The table below lists electron affinity, minimum direct gap and surface energy for 15 films that contain chlorine, calculated with PBE in VASP 6.6.1.

<table>
<tr><th>crystal</th><th>crystal structure</th><th>film</th><th>electron affinity (eV)</th><th>minimum direct gap (eV)</th><th>surface energy (J/m²)</th></tr>
<tr><td>CsCl(110)</td><td>rock salt</td><td>12.5 Å</td><td>1.32</td><td>4.114</td><td>0.18</td></tr>
<tr><td>CsNaCl2(11-20)</td><td>R-3m</td><td>11.1 Å</td><td>1.44</td><td>4.163</td><td>0.15</td></tr>
<tr><td>CsRbICl(11-20)</td><td>R3m</td><td>7.7 Å</td><td>1.72</td><td>3.328</td><td>0.16</td></tr>
<tr><td>Li2ClF(11-20)</td><td>P3m1</td><td>14.2 Å</td><td>1.90</td><td>5.454</td><td>-0.07</td></tr>
<tr><td>CsTlICl(110)</td><td>P4mm</td><td>10.5 Å</td><td>2.10</td><td>2.925</td><td>0.07</td></tr>
<tr><td>Na2BrCl(11-20)</td><td>R-3m</td><td>10.4 Å</td><td>2.22</td><td>3.815</td><td>0.28</td></tr>
<tr><td>CsAgCl2(001)</td><td>Cmcm</td><td>5.8 Å</td><td>2.61</td><td>2.849</td><td>0.10</td></tr>
<tr><td>CaCdAsCl(11-20)</td><td>P-6m2</td><td>7.0 Å</td><td>2.83</td><td>1.662</td><td>0.20</td></tr>
<tr><td>Na5I2Cl3(100)</td><td>C2/m</td><td>12.3 Å</td><td>2.97</td><td>3.709</td><td>0.23</td></tr>
<tr><td>Na3Ag2Cl5(11-20)</td><td>R-3m</td><td>4.0 Å</td><td>3.16</td><td>3.043</td><td>0.15</td></tr>
<tr><td>Mg2PCl(11-20)</td><td>P3m1</td><td>4.0 Å</td><td>3.29</td><td>2.182</td><td>0.46</td></tr>
<tr><td>AlCuNCl(11-20)</td><td>P3m1</td><td>4.9 Å</td><td>4.04</td><td>1.080</td><td>0.91</td></tr>
<tr><td>AgCl(001)</td><td>rock salt</td><td>8.4 Å</td><td>4.43</td><td>2.510</td><td>0.13</td></tr>
<tr><td>K2PtCl6(111)</td><td>Fm-3m</td><td>17.3 Å</td><td>4.81</td><td>1.886</td><td>0.06</td></tr>
<tr><td>Cs2PbCl6(110)</td><td>Fm-3m</td><td>7.7 Å</td><td>5.70</td><td>1.590</td><td>0.07</td></tr>
</table>

Across these crystals, the minimum direct gap does not follow the surface energy in any obvious way. The surface energy is highest for AlCuNCl(11-20), with 0.91 J/m², and lowest for Li2ClF(11-20), with -0.07 J/m².